**Calculated band gap and effective electron mass for crystals that contain magnesium**

For 17 crystals that contain magnesium, the table gives the band gap and effective electron mass as calculated with LDA using VASP 6.6.1. The geometries used here had been relaxed with PBEsol. The mean atomic mass is not a calculated result but follows from the formula.

```
crystal,structure,band gap (eV),electron mass (mₑ),mean atomic mass (u)
Mg2SiGeO6,R3,4.65,0.4,24.53
MgZnCd2S4,Pm,1.54,0.2,55.34
MgGeO3,Pnma,3.02,0.4,28.99
MgCdGeSnO6,R3,1.61,0.2,42.40
Mg2ZrGeO6,Pmm2,2.34,0.4,30.85
MgZnSnO3,P3m1,0.78,0.3,42.73
Mg2AsI,P3m1,1.47,0.1,62.61
Lu2MgHfO6,R3,4.47,0.4,64.87
MgZnSiO4,I2_12_12_1,3.40,0.4,25.97
MgHfF6,R-3,7.29,0.6,39.60
MgZnW2O8,P2,3.04,1.7,48.78
Mg2ZnHgTe4,Cm,0.82,0.1,103.12
Mg2ZrSiO6,Pmm2,2.30,0.4,26.39
Mg2GeSnO6,R3,2.57,0.3,33.59
MgZnO2,C2/m,2.18,0.3,30.42
MgZn3Hg2S6,Cm,0.81,0.1,67.83
Mg2ZnPbTe4,Cm,1.02,0.3,103.95
```

In most cases, a crystal with a larger effective electron mass also has a larger band gap. MgZnSnO3 has a larger effective electron mass than Mg2AsI (0.3 mₑ against 0.1 mₑ). Its band gap, at 0.78 eV, is nevertheless smaller than the 1.47 eV of Mg2AsI. Of the crystals listed, MgHfF6 has the largest band gap, at 7.29 eV, and MgZnSnO3 the smallest, at 0.78 eV.